**Calculated minimum direct gap and effective electron mass for crystals of space group R-3m that contain oxygen**

Calculated minimum direct gap and effective electron mass are given for 6 crystals of space group R-3m that contain oxygen. The calculations were done with mTASK in VASP. Before these calculations, the structures had been relaxed with HSE06. Unlike the other columns, the mean atomic mass is taken from the formula. No calculation is needed for it.

```
crystal  mean atomic mass (u)  minimum direct gap (eV)  electron mass (mₑ)
LiScO2                  20.97                    6.611                1.49
AlCuO2                  30.63                    3.358                0.73
CuScO2                  35.12                    3.200                0.71
ScAuO2                  68.48                    3.052                0.63
NaScO2                  24.99                    5.542                0.63
ScAgO2                  46.21                    4.101                0.61
```

When the crystals are compared, a larger minimum direct gap is usually matched by a lower mean atomic mass. Against this tendency, the mean atomic mass of ScAgO2 (46.21 u) is higher than that of AlCuO2 (30.63 u), although ScAgO2 has a larger minimum direct gap (4.101 eV against 3.358 eV). Of all entries, the minimum direct gap of LiScO2 is largest (6.611 eV). That of ScAuO2 is smallest (3.052 eV).